## Calculated mean nearest-neighbour distance and band gap for crystals of space group Imm2 that contain sulfur

Each row below is one of 10 crystals of space group Imm2 that contain sulfur, with its mean nearest-neighbour distance and band gap as calculated by VASP 6.6.1 using r2SCAN+D3(BJ).

```
crystal	mean nearest-neighbour distance (Å)	band gap (eV)
Na2Bi2SO3	2.33	1.9
Ga2SeS	2.36	1.7
W3MoS8	2.40	1.0
TaMo3S8	2.41	0.0
Mo2SeS3	2.42	0.8
W2SeS3	2.42	1.0
WSeS	2.44	1.1
WMo3Te2S6	2.45	0.4
TaNb3S8	2.46	0.0
Hf2SeS3	2.56	0.4
```

There is a general trend in the table for the mean nearest-neighbour distance to be smaller where the band gap is larger. An example that goes the other way: the band gap of WSeS (1.1 eV) is larger than that of TaMo3S8 (0.0 eV), and still WSeS has a larger mean nearest-neighbour distance, 2.44 Å compared with 2.41 Å.